**Calculated lattice parameter a and formation energy of crystals of space group P4mm that contain platinum**

The table lists lattice parameter a and formation energy for 6 crystals of space group P4mm that contain platinum, calculated with rev-vdW-DF2 in VASP. Unlike the other values, the mean atomic mass follows directly from the formula.

| crystal | a (Å) | formation energy (eV/atom) | mean atomic mass (u) |
|---|---|---|---|
| Ni3Pt2Ru3 | 3.7620 | 0.02 | 108.68 |
| Co3Ni3Pt2 | 3.6276 | -0.06 | 92.88 |
| Fe3Ni3Pt2 | 3.6482 | -0.12 | 91.72 |
| Ni2Pt2SiGe | 3.6071 | -0.51 | 101.38 |
| PtGeO2 | 3.9253 | -0.55 | 74.93 |
| Al3NiCuPt | 3.0009 | -0.60 | 66.38 |

A higher mean atomic mass mostly goes with a higher formation energy. Exceptions exist, among them Ni2Pt2SiGe and Co3Ni3Pt2. The mean atomic mass of Ni2Pt2SiGe is higher (101.38 u versus 92.88 u), while its formation energy is lower (-0.51 eV/atom versus -0.06 eV/atom). The highest formation energy belongs to Ni3Pt2Ru3 (0.02 eV/atom), the lowest to Al3NiCuPt (-0.60 eV/atom).